# Crystals that contain scandium: band gap and formation energy

We report calculated band gap and formation energy for 11 crystals that contain scandium. Calculations used r2SCAN in GPAW 26.7.0. The mean atomic masses listed are formula-based values, not calculation results.

| crystal | structure | mean atomic mass (u) | band gap (eV) | formation energy (eV/atom) |
|---|---|---|---|---|
| Sc3B5As8 | Pm | 49.3 | 0.00 | −0.24 |
| Sr3Sc2ZrO9 | P-3m1 | 39.2 | 0.00 | −3.18 |
| Sc2TaNbRu4Si4 | Pm | 73.4 | 0.00 | −0.82 |
| Y5ScAs3Te3 | Cm | 91.4 | 0.00 | −1.73 |
| ScAlAu | P6_3mc | 89.6 | 0.00 | −0.81 |
| ScMn3S4 | Pm-3m | 42.3 | 0.00 | −1.31 |
| Sc5MnAl2C2 | I4/mmm | 35.8 | 0.00 | −0.62 |
| Sc4AlN5 | I4/m | 27.7 | 0.70 | −1.95 |
| Sc2TiPbO6 | R32 | 44.1 | 1.73 | −2.91 |
| BaScNbPbO6 | R3 | 57.8 | 3.25 | −2.97 |
| LaScTa2O8 | I-4 | 56.1 | 4.31 | −3.40 |

The formation energy of Sc3B5As8, −0.24 eV/atom, is the maximum of the set. The minimum, −3.40 eV/atom, belongs to LaScTa2O8. The data show a general trend of band gap falling with increasing formation energy. Sc4AlN5 deviates from this trend: its formation energy (−1.95 eV/atom) exceeds that of Sr3Sc2ZrO9 (−3.18 eV/atom), yet its band gap (0.70 eV) is larger than that of Sr3Sc2ZrO9 (0.00 eV). Averaged over the 4 crystals that contain oxygen, the formation energy is −3.12 eV/atom. The other crystals average −1.07 eV/atom.